Band gap, ionisation energy and electron affinity of films that contain oxygen

Here we compare 9 films that contain oxygen. For each, the table gives the band gap, ionisation energy and electron affinity. These were calculated with BLYP, using SIESTA 5.4.2. The atomic positions and cells had already been relaxed with r2SCAN.

| crystal | crystal structure | film | band gap (eV) | ionisation energy (eV) | electron affinity (eV) |
|---|---|---|---|---|---|
| TiO2(010) | Pbca | 9.2 Å | 2.566 | 7.59 | 5.0 |
| LuVO4(110) | I4_1/amd | 10.0 Å | 2.712 | 7.24 | 4.5 |
| NaNbO3(11-20) | R3c | 8.2 Å | 2.853 | 6.79 | 3.9 |
| TaInO4(001) | P2/c | 10.3 Å | 2.681 | 6.40 | 3.7 |
| Au2O3(010) | Fdd2 | 6.4 Å | 0.188 | 6.34 | 6.2 |
| In2O3(010) | Pbcn | 11.0 Å | 0.326 | 6.05 | 5.7 |
| NaNO2(010) | Imm2 | 13.5 Å | 1.921 | 5.90 | 4.0 |
| LaClO(100) | P4/nmm | 12.4 Å | 4.148 | 5.36 | 1.2 |
| Ta2O5(010) | Cmmm | 19.5 Å | 0.902 | 5.13 | 4.2 |

The range of the band gap runs from 0.188 eV for Au2O3(010) to 4.148 eV for LaClO(100). The band gap and the electron affinity tend to move in opposite directions. A larger band gap mostly comes with a smaller electron affinity. One exception is TiO2(010) against Ta2O5(010). TiO2(010) has the larger band gap (2.566 eV against 0.902 eV). Yet its electron affinity is larger: 5.0 eV against 4.2 eV.